Using VASP with PBE, we obtained the formation energy and mean nearest-neighbour distance of 6 crystals of two elements, listed below.

```
crystal    structure  formation energy (eV/atom)  mean nearest-neighbour distance (Å)
ScZn2       I4_1/amd                     -0.2394                                2.773
NiCu2           C2/m                      0.0226                                2.516
TaRu2    cubic Laves                     -0.0509                                2.693
Li3Hg          Fm-3m                     -0.2910                                2.828
NiGe2      CdI2 type                     -0.0285                                2.441
AsS        rock salt                      0.2397                                2.681
```

Crystals with a higher formation energy tend to have a smaller mean nearest-neighbour distance. Compare AsS and NiGe2: the formation energy is higher for AsS (0.2397 eV/atom against -0.0285 eV/atom), while the mean nearest-neighbour distance of AsS is larger (2.681 Å against 2.441 Å).